### Calculated elastic constant C13 and basal-plane product of resistivity and mean free path of crystals that contain carbon

Using PBE in VASP 6.6.1, I worked out the elastic constant C13 and basal-plane product of resistivity and mean free path for 14 crystals that contain carbon, and these calculated values make up the table below.

```
crystal           C13 (GPa)  basal-plane product of resistivity and mean free path (×10⁻¹⁶ Ω m²)
HfTa2C3 (I4/mmm)        121                                                                9.561
Ti2CN (P4/mmm)          125                                                                9.442
TaSiC2 (P-4m2)          137                                                                9.557
Zr2HfCN2 (I4mm)         108                                                                8.797
TiTaCN (P4/mmm)         127                                                                7.248
ZrHfCN (P4/mmm)         107                                                               11.913
HfTa2C3 (P-3m1)         175                                                               10.523
NbAlC2 (R-3m)           121                                                               15.572
TiWC (P3m1)             125                                                               51.869
Nb2CO (P3m1)            149                                                               29.327
ZrWC2 (P-6m2)           148                                                               37.727
TiVC (R3m)              111                                                                9.942
HfMoCN (P3m1)           109                                                               11.477
ZrWC (P3m1)             128                                                               45.289
```

Knowing the elastic constant C13 of a crystal in this table does not say much about its basal-plane product of resistivity and mean free path.